# Results for crystals that contain strontium: net spin moment per atom, volume per atom and formation energy

We calculated the net spin moment per atom, volume per atom and formation energy of 11 crystals that contain strontium with PBE, using VASP, and collect the results here. These calculations do not settle whether each crystal can be made. A few of them have so far been described only on paper.

```
crystal     structure  net moment per atom (μB)  volume per atom (Å³)  formation energy (eV/atom)
SrFeNO2        P4/mmm                       0.4                  11.5                       -1.20
Sr2TiCrO6      P4/mmm                       0.2                  11.8                       -2.78
SrNbCrGeO6      F-43m                       0.3                  12.2                       -2.19
Sr3Co11B4      P6/mmm                       0.5                  12.6                       -0.03
Sr2NbRuO6        I4/m                       0.1                  12.8                       -2.45
BaSrTbTaO6      F-43m                       0.6                  15.4                       -3.12
Sr2Al9Ni3        Cmcm                       0.0                  17.0                       -0.40
Sr2MnSi3         Pnnm                       0.0                  22.9                       -0.26
SrCdNi           Pnma                       0.0                  23.5                       -0.13
Sr2VSi3          Fddd                       0.0                  24.6                       -0.17
Sr3NiBi3         Cmce                       0.0                  35.0                       -0.61
```

The net spin moment per atom and the volume per atom tend to move in opposite directions, so a larger net spin moment per atom usually comes with a smaller volume per atom. One exception is BaSrTbTaO6, with a net spin moment per atom of 0.6 μB and a volume per atom of 15.4 Å³, compared with Sr2TiCrO6, with a net spin moment per atom of 0.2 μB and a volume per atom of 11.8 Å³. Its net spin moment per atom is larger, but its volume per atom is larger. In this table, Sr3NiBi3 has the largest volume per atom, at 35.0 Å³, and SrFeNO2 the smallest, at 11.5 Å³.